Below are 8 films that contain germanium with their surface energy and work function, all computed at the PBE level using VASP.

| crystal | crystal structure | film | surface energy (J/m²) | work function (eV) |
|---|---|---|---|---|
| NaCdAu2Ge2(100) | Imm2 | 4.3 Å | 0.49 | 3.4 |
| LaRhGe3(100) | I4mm | 6.7 Å | 0.93 | 3.9 |
| CaBe2Ge2(100) | P4/nmm | 6.0 Å | 0.94 | 4.2 |
| MgMnGe(100) | P4/nmm | 5.8 Å | 1.27 | 4.1 |
| Ni2SiGe(100) | Pmn2_1 | 5.1 Å | 1.53 | 4.5 |
| HfTiSi3Ge(100) | C2 | 8.7 Å | 1.58 | 4.1 |
| Ti2Si3Ge(100) | C2 | 8.5 Å | 1.67 | 4.2 |
| W2Si3Ge(001) | Imma | 4.0 Å | 1.98 | 4.6 |

Of all entries, W2Si3Ge(001) has the highest surface energy, at 1.98 J/m², and NaCdAu2Ge2(100) the lowest, at 0.49 J/m². As the work function rises, the surface energy mostly rises too, though not in every case.

Compare CaBe2Ge2(100) and HfTiSi3Ge(100): CaBe2Ge2(100) has the larger work function, 4.2 eV against 4.1 eV, yet its surface energy of 0.94 J/m² is lower than the 1.58 J/m² found for HfTiSi3Ge(100). Mean surface energy: 1.69 J/m² for the 4 crystals that contain silicon, 0.91 J/m² for the others.